The table below holds calculated values of mean nearest-neighbour distance and formation energy for 8 crystals of space group P6_3mc. All of them come from PBE runs in VASP 6.6.1.

| crystal | mean nearest-neighbour distance (Å) | formation energy (eV/atom) |
|---|---|---|
| NbAlC2 | 2.01 | 0.03 |
| GaIn3N4 | 2.05 | -0.03 |
| HfTaC2 | 2.07 | -0.32 |
| TaSbC2 | 2.11 | 0.61 |
| TaAgS2 | 2.47 | -0.72 |
| HgS | 2.60 | -0.12 |
| LaAuGe | 2.82 | -0.90 |
| LuCdGe | 2.88 | -0.34 |

In most pairs of crystals, the one with the larger mean nearest-neighbour distance has the lower formation energy. TaSbC2 and GaIn3N4 go against this tendency: TaSbC2 has the larger mean nearest-neighbour distance (2.11 Å against 2.05 Å), yet its formation energy is higher (0.61 eV/atom against -0.03 eV/atom). Of all entries, TaSbC2 reaches the highest formation energy (0.61 eV/atom), while LaAuGe stays at the lowest (-0.90 eV/atom). Of the crystals, 3 contain carbon. Their mean formation energy is 0.11 eV/atom, compared with -0.42 eV/atom for the rest.